### Crystals of space group R3: longitudinal speed of sound, density, mean nearest-neighbour distance and bulk modulus

We tabulate the longitudinal speed of sound, density, mean nearest-neighbour distance and bulk modulus for 8 crystals of space group R3. Every entry was calculated. The method is MACE-MPA-0, and the program is MACE.

| crystal | longitudinal speed of sound (km/s) | density (g/cm³) | mean nearest-neighbour distance (Å) | bulk modulus (GPa) |
|---|---|---|---|---|
| Be4CdAu3 | 4.190 | 11.546 | 2.464 | 146.6 |
| LiAuIr2O6 | 4.725 | 10.284 | 2.009 | 169.2 |
| LiAgIr2O6 | 5.072 | 9.009 | 2.005 | 159.9 |
| LiCuIr2O6 | 5.267 | 8.910 | 1.919 | 175.4 |
| Co8Si7Ge | 7.655 | 7.033 | 2.318 | 245.1 |
| Ag6AsPO6 | 3.577 | 7.003 | 1.973 | 67.6 |
| LaScRu2O6 | 5.405 | 6.468 | 2.103 | 145.3 |
| Pt3PO4F3 | 2.733 | 6.425 | 1.823 | 27.2 |

The bulk modulus mostly grows with the longitudinal speed of sound. A few crystals may break this pattern. Compare LaScRu2O6 with LiAuIr2O6. The longitudinal speed of sound is higher for LaScRu2O6, at 5.405 km/s against 4.725 km/s. The bulk modulus of LaScRu2O6, 145.3 GPa, is nevertheless lower than that of LiAuIr2O6, 169.2 GPa. In the series LiCuIr2O6 5.267 km/s, LiAgIr2O6 5.072 km/s, LiAuIr2O6 4.725 km/s, one element moves down its group. The longitudinal speed of sound decreases every time. Not all of these crystals are known to be makeable. Calculations like these cannot decide that. Some exist only on paper.